This memo covers 8 point defects in crystals that contain phosphorus. Their maximum shift of a host atom and outward shift of the neighbours come from r2SCAN+D3(BJ) calculations run in the unnamed plane-wave code and are given in the table that follows.

```
crystal      crystal structure                                      defect  max. shift of a host atom (Å)  mean outward shift of neighbours (Å)
AlP                zinc blende          P-on-Al antisite, cell of 54 atoms                            0.0                                  0.03
In4AsP3                   P3m1          P-on-As antisite, cell of 32 atoms                            0.1                                 −0.05
GaP                zinc blende                Ga vacancy, cell of 31 atoms                            0.1                                 −0.10
Ga4PN3                   P-43m                 P vacancy, cell of 63 atoms                            0.2                                 −0.20
CaMgHf2P4               P4/mmm         Ca-on-Hf antisite, cell of 64 atoms                            0.2                                  0.13
Al4Ga2P3N3                P3m1  Ga vacancy (3-fold site), cell of 47 atoms                            0.3                                  0.33
Ga6As3P2N                   Cm  Ga vacancy (site 2 of 6), cell of 35 atoms                            0.3                                  0.35
Al3Ga2Sb3P2                R3m   P vacancy (site 2 of 2), cell of 39 atoms                            2.2                                 −0.54
```

The largest maximum shift of a host atom in the table belongs to the P vacancy in Al3Ga2Sb3P2, and the smallest maximum shift of a host atom belongs to the P-on-Al antisite in AlP. In this table, maximum shift of a host atom and outward shift of the neighbours show no clear relation to each other. Group the rows into the 3 crystals that contain aluminium and the rest. The first group has a mean maximum shift of a host atom of 0.8 Å, the second a mean of 0.2 Å.